## Maximum shift of a host atom, outward shift of the neighbours and defect formation energy of point defects in crystals that contain hafnium from calculation

We calculated the maximum shift of a host atom, outward shift of the neighbours and defect formation energy of 9 point defects in crystals that contain hafnium with PET-MAD-S 1.6 in UPET 0.3.1, and the table collects the results.

```
crystal	crystal structure	defect	max. shift of a host atom (Å)	mean outward shift of neighbours (Å)	defect formation energy (eV)
HfNbCN	R3m	Nb-on-Hf antisite, cell of 28 atoms	0.040	0.002	1.187
HfRh3	Cu3Au type	Rh vacancy, cell of 31 atoms	0.040	-0.006	2.312
Zr4HfN5	C2/m	Zr vacancy (site 1 of 2), cell of 29 atoms	0.110	0.090	2.424
ZrHfTiN3	I4mm	N vacancy (next to 4 Hf, 1 Ti and 1 Zr), cell of 29 atoms	0.035	-0.002	3.384
HfTiCN	R3m	N vacancy, cell of 27 atoms	0.103	0.062	3.514
Hf4CN3	Cmmm	N vacancy (site 2 of 2), cell of 31 atoms	0.037	0.024	3.539
ZrHf2CN2	Imm2	Hf vacancy (site 2 of 2), −1% biaxial strain in the (001) plane, cell of 29 atoms	0.119	0.104	3.755
Hf4CN2	Cmme	N vacancy (site 2 of 2), cell of 27 atoms	0.069	0.041	3.911
Hf3NbC4	R-3m	Nb vacancy, cell of 31 atoms	0.069	0.060	7.457
```

The largest outward shift of the neighbours belongs to the Hf vacancy in ZrHf2CN2, at 0.104 Å. The smallest belongs to the Rh vacancy in HfRh3, at -0.006 Å. A larger outward shift of the neighbours tends to go with a larger maximum shift of a host atom in this table. The tendency does not hold for the N vacancy in Hf4CN3 and the Rh vacancy in HfRh3. Although the N vacancy in Hf4CN3 has the larger outward shift of the neighbours, 0.024 Å compared with -0.006 Å, its maximum shift of a host atom of 0.037 Å is smaller than the 0.040 Å of the Rh vacancy in HfRh3. All defects here carry no charge. Their energies assume that atoms are exchanged with the pure elements.